This table shows the volume per atom, band gap and effective hole mass of 15 crystals that contain germanium. None of the values is measured: all were calculated in VASP with r2SCAN.

| crystal | structure | volume per atom (Å³) | band gap (eV) | hole mass (mₑ) |
|---|---|---|---|---|
| Si3Ge3N8 | P31c | 11.3 | 4.12 | 1.398 |
| Zn3CdSi2Ge2O12 | P1 | 9.1 | 3.25 | 2.185 |
| ZrTiGe2O6 | Amm2 | 13.3 | 2.70 | 0.776 |
| Hf2GeSnO8 | Pmmm | 11.6 | 2.63 | 1.691 |
| Zn4SiGeO8 | P3m1 | 11.0 | 2.58 | 1.347 |
| GeSnO4 | P-42_1m | 10.7 | 1.78 | 1.466 |
| MgGeAs2 | Pna2_1 | 24.7 | 1.27 | 0.242 |
| Ga2GeS | I-42d | 22.1 | 1.15 | 0.254 |
| MgGeSbAs | P-4 | 27.8 | 0.86 | 0.161 |
| Cu4SiGeS6 | P1 | 17.8 | 0.79 | 0.504 |
| MnCu2GeS4 | Pmn2_1 | 19.0 | 0.78 | 0.493 |
| BeCdGe2As4 | I-4 | 22.5 | 0.63 | 0.130 |
| Sc2ZnGeO6 | P-6m2 | 11.4 | 0.54 | 1.073 |
| Ge2Bi2Se5 | Cm | 28.2 | 0.48 | 0.381 |
| Ge4Sn3Te6Se | Cm | 29.5 | 0.45 | 0.291 |

The volume per atom and the band gap tend to move in opposite directions: where the volume per atom is larger, the band gap is mostly smaller. The tendency is not without exceptions. Compare MgGeAs2 with Sc2ZnGeO6: the volume per atom of MgGeAs2, 24.7 Å³, is larger than the 11.4 Å³ of Sc2ZnGeO6, and yet the band gap of MgGeAs2, 1.27 eV, is larger than that of Sc2ZnGeO6, 0.54 eV. Of all the crystals listed, Si3Ge3N8 has the largest band gap, at 4.12 eV. The smallest band gap belongs to Ge4Sn3Te6Se, at 0.45 eV.